## Table of electron affinity, surface energy, minimum direct gap and ionisation energy for films that contain oxygen

For 9 films that contain oxygen, the electron affinity, surface energy, minimum direct gap and ionisation energy were calculated at the PBE level using VASP 6.6.1. The results are collected in the following table.

```
crystal,crystal structure,film,electron affinity (eV),surface energy (J/m²),minimum direct gap (eV),ionisation energy (eV)
KBiO3(11-20),R-3c,6.0 Å,5.5,0.5,0.16,5.676
La3LuO6(11-20),P3m1,3.9 Å,1.5,0.8,2.71,4.230
MgBe3O4(010),Cm,7.1 Å,1.9,0.8,3.88,5.792
InHO2(100),Pmn2_1,5.0 Å,4.7,1.2,1.48,6.195
SnO2(001),Pbcn,10.6 Å,6.8,1.4,0.48,7.286
NaYO2(11-20),R-3m,5.1 Å,2.0,1.5,1.87,3.837
TiO2(001),rutile,4.5 Å,4.1,1.9,1.43,5.421
Al2O3(11-20),R-3c,9.6 Å,3.7,1.9,3.22,6.937
SiO2(100),P4_32_12,10.2 Å,4.9,1.9,2.21,7.136
```

Crystals with a larger minimum direct gap tend to have a smaller electron affinity. An exception: SiO2(100) has a larger minimum direct gap than TiO2(001) (2.21 eV and 1.43 eV), but the electron affinity of SiO2(100), 4.9 eV, is larger than that of TiO2(001), 4.1 eV. At one end of the minimum direct gap range stands MgBe3O4(010) with 3.88 eV. At the other end stands KBiO3(11-20) with 0.16 eV.